For 6 crystals that contain hafnium I calculated net spin moments per atom with revPBE. The runs were done in SIESTA, and the results are in the table. Geometries come from an earlier relaxation with PBEsol. Mean atomic mass comes from the formula alone, not from the calculations.

| crystal | net moment per atom (μB) | mean atomic mass (u) |
|---|---|---|
| HfV3O8 (Cm) | 0.25 | 38.28 |
| HfVO4 (I4_1md) | 0.17 | 48.90 |
| HfTi2WO8 (C222) | 0.15 | 48.84 |
| HfRuSn2O6 (P4/mmm) | 0.13 | 61.30 |
| Hf2TiWO8 (Pm) | 0.08 | 59.72 |
| Hf2VMn4W (R-3m) | 0.07 | 101.44 |

In most cases, the crystal with the larger net spin moment per atom has the lower mean atomic mass. HfVO4 goes against this: its net spin moment per atom is larger than that of HfTi2WO8 (0.17 μB against 0.15 μB), yet its mean atomic mass is higher (48.90 u against 48.84 u).